## Crystals that contain silicon: computed volume per atom and effective hole mass

For 11 crystals that contain silicon, volume per atom and effective hole mass were calculated with r2SCAN+rVV10 in VASP 6.6.1. The table sums up what came out.

| crystal | structure | volume per atom (Å³) | hole mass (mₑ) |
|---|---|---|---|
| ZrSiO4 | I-4m2 | 11.351 | 4.4 |
| Si2SnO6 | C2 | 13.573 | 2.9 |
| Mg2TiSiO6 | R3 | 9.394 | 1.6 |
| SnSiO4 | Cmmm | 9.816 | 1.3 |
| Si3N4 | P6_3/m | 10.366 | 1.0 |
| ZnSiN2 | R3m | 10.420 | 0.7 |
| AlSiTe | R-3m | 27.154 | 0.3 |
| SiPbC2 | P-4m2 | 13.896 | 0.2 |
| Mg2SiGeAs4 | I-4 | 23.822 | 0.2 |
| Si11C | C2 | 18.008 | 0.2 |
| SiGe | Cm | 21.299 | 0.2 |

Sorting by volume per atom mostly sorts by effective hole mass in reverse: crystals with a larger volume per atom generally show a smaller effective hole mass. The trend breaks for ZrSiO4 and SnSiO4. With 11.351 Å³ against 9.816 Å³, the volume per atom of ZrSiO4 is larger, while its effective hole mass of 4.4 mₑ is larger than the 1.3 mₑ of SnSiO4. Likewise, Si2SnO6 has a larger volume per atom than Si3N4 (13.573 Å³ against 10.366 Å³), but an effective hole mass that is larger (2.9 mₑ against 1.0 mₑ). Taking the 4 crystals that contain oxygen as one group, their mean volume per atom is 11.034 Å³, while the rest of the table averages 17.852 Å³. For volume per atom, the range runs from 9.394 Å³ for Mg2TiSiO6 up to 27.154 Å³ for AlSiTe.